### A computational survey of volume per atom, density of states near the Fermi level and density in crystals of space group P3m1

For 14 crystals of space group P3m1, the volume per atom, density of states near the Fermi level and density were determined by calculation. The method was PBEsol and the code was VASP.

| crystal | volume per atom (Å³) | DOS within 0.2 eV of the Fermi level (states/eV per atom) | density (g/cm³) |
|---|---|---|---|
| VMnBiAs | 18.0 | 0.6 | 8.97 |
| HfW2CN2 | 10.6 | 0.4 | 15.30 |
| Ga3AsN2 | 14.6 | 0.1 | 5.91 |
| InNiPdSn | 19.6 | 0.5 | 8.44 |
| NbW3CN3 | 10.3 | 0.4 | 14.05 |
| TiCo2Cu | 11.9 | 1.0 | 8.03 |
| AlGa2Sb2P | 25.9 | 0.0 | 4.71 |
| In3AgAu2 | 20.7 | 0.4 | 11.32 |
| Ga2InBiP2 | 25.4 | 0.1 | 5.71 |
| AlPbP | 25.3 | 0.4 | 5.80 |
| HgSn2Te2Se | 28.0 | 0.4 | 7.62 |
| Sc3Ta2 | 20.4 | 1.3 | 8.09 |
| CdHgSeO | 22.0 | 0.2 | 7.70 |
| GaIn2BiP2 | 27.3 | 0.0 | 5.79 |

Of the crystals considered, HgSn2Te2Se has the largest volume per atom, at 28.0 Å³, whereas NbW3CN3 has the smallest, at 10.3 Å³. On the whole, the data show an inverse tendency, with a smaller volume per atom mostly found alongside a higher density. One exception is In3AgAu2 relative to Ga3AsN2. The density is 11.32 g/cm³ for In3AgAu2 and 5.91 g/cm³ for Ga3AsN2, but the volume per atom of In3AgAu2, 20.7 Å³, is larger than the 14.6 Å³ of Ga3AsN2. Despite occupying more volume per atom, In3AgAu2 is denser than Ga3AsN2. This is explained by the mean atomic mass, which is 141.0 u for In3AgAu2 and 52.0 u for Ga3AsN2. The tendency is broken too by HgSn2Te2Se relative to Ga2InBiP2: despite the higher density of HgSn2Te2Se (7.62 g/cm³, against 5.71 g/cm³ for Ga2InBiP2), the volume per atom of HgSn2Te2Se (28.0 Å³) is larger than that of Ga2InBiP2 (25.4 Å³). That HgSn2Te2Se is denser than Ga2InBiP2 while having the larger volume per atom follows from its heavier atoms: the mean atomic mass is 128.7 u for HgSn2Te2Se and 87.5 u for Ga2InBiP2. The 3 crystals that contain nitrogen have a mean volume per atom of 11.8 Å³, compared with 22.2 Å³ for the remainder.